Calculated formation energy and volume per atom for crystals of space group P-31m

What follows is a table of formation energy and volume per atom for 8 crystals of space group P-31m, all of it calculated with PBEsol in VASP.

| crystal | formation energy (eV/atom) | volume per atom (Å³) |
|---|---|---|
| PbSb2O6 | −1.518 | 14.7 |
| SnSb2O6 | −1.471 | 14.3 |
| GeSb2O6 | −1.380 | 13.1 |
| Ta2N | −1.067 | 13.1 |
| SrBi2S6 | −0.290 | 27.3 |
| Mn6O | −0.251 | 9.8 |
| CuAuSn2 | −0.140 | 20.5 |
| Mo6O | −0.085 | 14.1 |

Here the formation energy and the volume per atom appear to go their own ways. The 3 crystals that contain antimony have a mean formation energy of −1.456 eV/atom, the others one of −0.367 eV/atom. The highest formation energy in the table belongs to Mo6O, at −0.085 eV/atom, and the lowest to PbSb2O6, at −1.518 eV/atom.